### Table of mean nearest-neighbour distance and formation energy for crystals of four elements

Calculations with PBEsol, carried out in VASP, yielded the mean nearest-neighbour distance and formation energy of the 8 crystals of four elements shown in the table.

| crystal | structure | mean nearest-neighbour distance (Å) | formation energy (eV/atom) |
|---|---|---|---|
| Zr2TiNbO8 | C222 | 2.010 | -3.1808 |
| La2TiInO6 | R-3 | 2.100 | -2.9234 |
| RbNb4O5F | P4/mmm | 2.166 | -2.4359 |
| Cu6Te2Se3S | P3m1 | 2.379 | -0.0787 |
| Zr3Hf2Ti3Si8 | Pmm2 | 2.635 | -0.5833 |
| LiPtRhBi | F-43m | 2.764 | -0.2123 |
| HfZnCdPd | Pmmm | 2.793 | -0.2660 |
| Hg3SnTe2Se2 | Pmmm | 2.929 | -0.1654 |

Among the crystals listed, Cu6Te2Se3S has the highest formation energy, at -0.0787 eV/atom, and Zr2TiNbO8 the lowest, at -3.1808 eV/atom. A higher formation energy is in general accompanied by a larger mean nearest-neighbour distance. The tendency is not followed by Cu6Te2Se3S and HfZnCdPd. Although the formation energy of Cu6Te2Se3S is higher (-0.0787 eV/atom against -0.2660 eV/atom), its mean nearest-neighbour distance is smaller than that of HfZnCdPd (2.379 Å against 2.793 Å). The mean formation energy is -2.8467 eV/atom among the 3 crystals that contain oxygen and -0.2611 eV/atom among the others.